**Minimum direct gap, formation energy and effective electron mass of crystals of space group I4/m**

Take 9 crystals of space group I4/m. Their minimum direct gap, formation energy and effective electron mass were worked out with r2SCAN in GPAW, and that is what the table shows. Unlike the other columns, the mean atomic mass follows from the formula alone.

```
crystal    minimum direct gap (eV)  formation energy (eV/atom)  mean atomic mass (u)  electron mass (mₑ)
CsRb2ScF6                    7.077                       −3.52                  46.3                0.52
ZrSnPb2O6                    2.856                       −2.16                  72.0                0.32
Sr2HfPbO6                    3.090                       −2.78                  65.7                0.41
YAl4N5                       3.259                       −1.29                  26.7                0.40
CsNa2ScF6                    5.884                       −3.32                  33.8                0.60
Sc4InN5                      1.843                       −1.72                  36.5                0.53
Sr2ZrSnO6                    4.811                       −3.06                  48.1                0.53
YIn4N5                       1.227                       −0.34                  61.8                0.13
CsScTl2F6                    4.553                       −3.05                  70.1                0.54
```

- Looking across the table, a higher formation energy tends to come with a smaller effective electron mass.
- The tendency does not hold for every pair. CsScTl2F6 has the higher formation energy (−3.05 eV/atom against −3.52 eV/atom for CsRb2ScF6), yet its effective electron mass of 0.54 mₑ is larger than that of CsRb2ScF6, at 0.52 mₑ.
- The 4 crystals that contain scandium have a mean effective electron mass of 0.55 mₑ, while the others average 0.36 mₑ.

Calculations like these can't show whether every one of these crystals can be made, and some are known only on paper.